Listed below are density of states near the Fermi level, mean nearest-neighbour distance and density for 11 crystals that contain cobalt. None of the values is measured, since all come from r2SCAN calculations in the unnamed code.

| crystal | structure | DOS within 0.2 eV of the Fermi level (states/eV per atom) | mean nearest-neighbour distance (Å) | density (g/cm³) |
|---|---|---|---|---|
| NbCo2 | cubic Laves | 1.48 | 2.496 | 9.416 |
| Co3Ni3Ru | R3m | 1.12 | 2.473 | 9.550 |
| Ta8Co | I4/mmm | 0.93 | 2.775 | 16.236 |
| Co3Si | P6_3/mmc | 0.91 | 2.411 | 8.399 |
| TiCoCu | Imma | 0.87 | 2.482 | 7.546 |
| Ti3Co4Cu | R-3m | 0.73 | 2.446 | 7.562 |
| CoMoSi2 | P4/mmm | 0.65 | 2.515 | 7.159 |
| MnCoRuSi | F-43m | 0.44 | 2.493 | 8.458 |
| CoCuGe2 | Pmn2_1 | 0.39 | 2.350 | 8.112 |
| Co2PtSi6 | Immm | 0.27 | 2.321 | 6.575 |
| Al2CoCu | Cmme | 0.10 | 2.480 | 6.034 |

The density of states near the Fermi level ranges from 0.10 states/eV per atom for Al2CoCu to 1.48 states/eV per atom for NbCo2. Where the density is higher, the density of states near the Fermi level is usually higher as well.

One exception concerns MnCoRuSi and TiCoCu. Of the two, MnCoRuSi has the higher density, at 8.458 g/cm³ compared with 7.546 g/cm³. Its density of states near the Fermi level of 0.44 states/eV per atom is nevertheless lower than the 0.87 states/eV per atom found for TiCoCu. The tendency also fails for Ta8Co and NbCo2. Of the two, Ta8Co has the higher density, at 16.236 g/cm³, while NbCo2 has 9.416 g/cm³. The density of states near the Fermi level of Ta8Co, at 0.93 states/eV per atom, is lower than that of NbCo2, at 1.48 states/eV per atom.